### Crystals that contain boron: maximum zone-centre phonon frequency without LO shift, density, formation energy and minimum optical phonon frequency

Calculations with PET-OMat-S in UPET gave the maximum zone-centre phonon frequency without LO shift, density, formation energy and minimum optical phonon frequency listed here for 12 crystals that contain boron.

| crystal | max. phonon at Γ, no LO shift (cm⁻¹) | density (g/cm³) | formation energy (eV/atom) | min. optical phonon at Γ (cm⁻¹) |
|---|---|---|---|---|
| YB6 (Pm-3m) | 1337.1 | 3.7 | −0.398 | 121.1 |
| Sc2InBN4 (P3m1) | 1195.7 | 4.3 | −0.727 | −306.0 |
| Mg2MoB6 (P6/mmm) | 835.8 | 4.2 | −0.219 | 117.3 |
| In3BN4 (Pm) | 1009.0 | 6.4 | 0.058 | −470.9 |
| CoRuB2 (I-4m2) | 701.0 | 8.5 | −0.240 | 93.3 |
| AlGa2BN4 (P-42m) | 739.2 | 4.9 | −0.731 | 192.4 |
| InCuB2C2 (P-3m1) | 1025.9 | 5.9 | 0.296 | −97.1 |
| InBN2 (R-3m) | 622.6 | 7.0 | 0.885 | −537.5 |
| VSnBC (P3m1) | 799.9 | 6.0 | 0.245 | 66.4 |
| CrCoB2 (Amm2) | 759.5 | 6.7 | −0.369 | 238.4 |
| AgPt3B (P6/mmm) | 611.9 | 15.7 | −0.223 | 33.1 |
| LaVBN (P4/nmm) | 962.0 | 6.3 | −0.818 | 102.8 |

The density is highest for AgPt3B (15.7 g/cm³) and lowest for YB6 (3.7 g/cm³). A higher density is, as a rule, accompanied by a lower maximum zone-centre phonon frequency without LO shift. The tendency does not hold for In3BN4 and AlGa2BN4. Although the density of In3BN4, 6.4 g/cm³, is higher than that of AlGa2BN4, 4.9 g/cm³, its maximum zone-centre phonon frequency without LO shift of 1009.0 cm⁻¹ is higher than the 739.2 cm⁻¹ of AlGa2BN4. Where the table gives a negative frequency, the mode is imaginary, and the structure in this form is therefore not stable.